# Films with (100) faces and their surface energy, density of states near the Fermi level and work function

We consider here 13 films with (100) faces, whose surface energy, density of states near the Fermi level and work function were computed with PBEsol in VASP and are listed in the table that follows.

```
crystal	crystal structure	film	surface energy (J/m²)	DOS within 0.2 eV of the Fermi level (states/eV per atom)	work function (eV)
HfH2(100)	I4/mmm	5.2 Å	2.15	0.30	2.769
ZrTi4N5(100)	C2/m	4.4 Å	3.03	0.49	4.106
CuAuSn8(100)	C222	9.7 Å	0.68	0.49	4.341
TiTaSi3Ge(100)	C2	8.4 Å	2.05	0.57	4.400
NbSiAs(100)	P4/nmm	6.9 Å	2.12	0.59	4.532
NiRuSiGe(100)	P2_1	9.3 Å	2.25	0.60	4.421
HfTiCu2Ge2(100)	I4mm	7.4 Å	2.24	0.63	4.421
W3Mo2(100)	C2/m	3.5 Å	3.53	0.83	4.297
YVAl6(100)	I4mm	4.0 Å	1.57	0.90	3.877
Ti2InNi2(100)	P4_2/mnm	10.3 Å	2.16	1.02	3.863
Ni2Cu3(100)	C2/m	10.8 Å	2.39	1.12	4.929
ZrHfCu(100)	I4mm	4.7 Å	2.11	1.39	3.616
Hf3Ge2(100)	P4/mbm	3.6 Å	2.41	1.41	3.977
```

Knowing the density of states near the Fermi level of a crystal in this set would tell one little about its surface energy.